Band gaps computed for crystals of space group P-4m2

For 15 crystals of space group P-4m2, the band gaps given below were obtained from PBE calculations performed with Elk 10.4.9. The mean atomic mass is not a calculated quantity but follows directly from the chemical formula.

| crystal | band gap (eV) | mean atomic mass (u) |
|---|---|---|
| Cd2TeS | 0.45 | 96.1 |
| YNbO4 | 1.70 | 41.0 |
| In4Sb3As | 0.00 | 112.4 |
| ZrHfS4 | 0.83 | 66.3 |
| ScTaO4 | 2.66 | 48.3 |
| MgZnO2 | 1.91 | 30.4 |
| ScNbO4 | 1.91 | 33.6 |
| HfSnC2 | 0.58 | 80.3 |
| GaAlAs2 | 0.85 | 61.6 |
| LaNbO4 | 1.38 | 49.3 |
| AlInBi2 | 0.00 | 139.9 |
| ScInCdC2 | 0.34 | 59.2 |
| BSbP2 | 0.00 | 48.6 |
| Zn2SeS | 1.47 | 60.4 |
| Si3Sn | 0.23 | 50.7 |

Replacing one element by the next member of its group lowers the band gap each time: ScNbO4 1.91 eV, YNbO4 1.70 eV, LaNbO4 1.38 eV. In general, a higher mean atomic mass is accompanied by a smaller band gap. Not all crystals follow this pattern. The mean atomic mass is higher for ZrHfS4 (66.3 u) than for BSbP2 (48.6 u), whereas the band gap of ZrHfS4 (0.83 eV) is larger than that of BSbP2 (0.00 eV). HfSnC2 and Si3Sn likewise do not follow the tendency. With 80.3 u, the mean atomic mass of HfSnC2 is higher than the 50.7 u of Si3Sn, but its band gap (0.58 eV) is larger than that of Si3Sn (0.23 eV). Those 5 crystals that contain oxygen show a mean band gap of 1.91 eV, whereas the others show 0.47 eV.